The lattice parameter a and Young's modulus in this table come from Stillinger-Weber calculations in LAMMPS and cover 14 crystals of space group P-43m that contain selenium.

```
crystal	a (Å)	Young's modulus (GPa)
Cd3HgSe4	6.06	71
Zn4Te3Se	5.99	68
Hg4Se3S	6.03	53
Cd4SeS3	5.89	95
Zn4TeSe3	5.79	86
Cd4Se3S	6.00	84
Zn4SeS3	5.50	84
Hg4TeSe3	6.18	47
Hg4Te3Se	6.37	41
Zn3CdSe4	5.76	80
ZnCd3Se4	5.96	80
Cd4Te3Se	6.37	57
ZnHg3Se4	5.98	56
Zn3HgSe4	5.77	71
```

Of all entries, Cd4SeS3 has the highest Young's modulus, at 95 GPa, and Hg4Te3Se has the lowest, at 41 GPa. Where the lattice parameter a is larger, the Young's modulus is usually lower. Cd4Se3S does not fit the trend. Compared with Zn3HgSe4, its lattice parameter a is larger (6.00 Å against 5.77 Å), while its Young's modulus is higher (84 GPa against 71 GPa). Of the entries, 6 contain mercury. Their mean Young's modulus is 56 GPa, while the other crystals come to 79 GPa. Zn4Te3Se 68 GPa, Cd4Te3Se 57 GPa, Hg4Te3Se 41 GPa: replacing one element by heavier members of its group lowers the Young's modulus at every step. With almost equal lattice parameters a, 5.96 Å for ZnCd3Se4 and 5.98 Å for ZnHg3Se4, the two still differ clearly in Young's modulus: 80 GPa against 56 GPa.